Crystals that contain palladium, basal-plane phonon-limited resistivity at 300 K, electron mean free path at 300 K, volume per atom and basal-plane product of resistivity and mean free path from calculation

For 8 crystals that contain palladium, basal-plane phonon-limited resistivity at 300 K, electron mean free path at 300 K, volume per atom and basal-plane product of resistivity and mean free path were computed at the r2SCAN level using the unnamed code and are summarized in the table.

| crystal | basal-plane phonon-limited resistivity at 300 K (μΩ cm) | electron mean free path at 300 K (nm) | volume per atom (Å³) | basal-plane product of resistivity and mean free path (×10⁻¹⁶ Ω m²) |
|---|---|---|---|---|
| TiPdTe4 (P-3m1) | 73.37 | 6.46 | 27.70 | 32.84 |
| AgPd3 (I4/mmm) | 12.23 | 12.70 | 15.46 | 7.72 |
| Ta3Pd2 (I4/mmm) | 15.72 | 5.83 | 16.69 | 7.88 |
| PdTeSe (P3m1) | 24.88 | 6.43 | 22.51 | 15.14 |
| InAu2Pd (I-4m2) | 11.42 | 10.12 | 17.47 | 9.65 |
| PdSn (NiAs type) | 10.46 | 8.62 | 20.12 | 8.29 |
| Pd5Mo (P-62m) | 48.06 | 3.20 | 14.84 | 14.26 |
| CuPd3 (I4/mmm) | 12.73 | 10.40 | 14.15 | 6.98 |

Crystals with a larger volume per atom tend to have a larger basal-plane product of resistivity and mean free path. Compared with Pd5Mo, Ta3Pd2 has a larger volume per atom (16.69 Å³ against 14.84 Å³), while its basal-plane product of resistivity and mean free path is smaller (7.88 ×10⁻¹⁶ Ω m² against 14.26 ×10⁻¹⁶ Ω m²). The basal-plane product of resistivity and mean free path of TiPdTe4, 32.84 ×10⁻¹⁶ Ω m², is the maximum of the set. The minimum, 6.98 ×10⁻¹⁶ Ω m², belongs to CuPd3.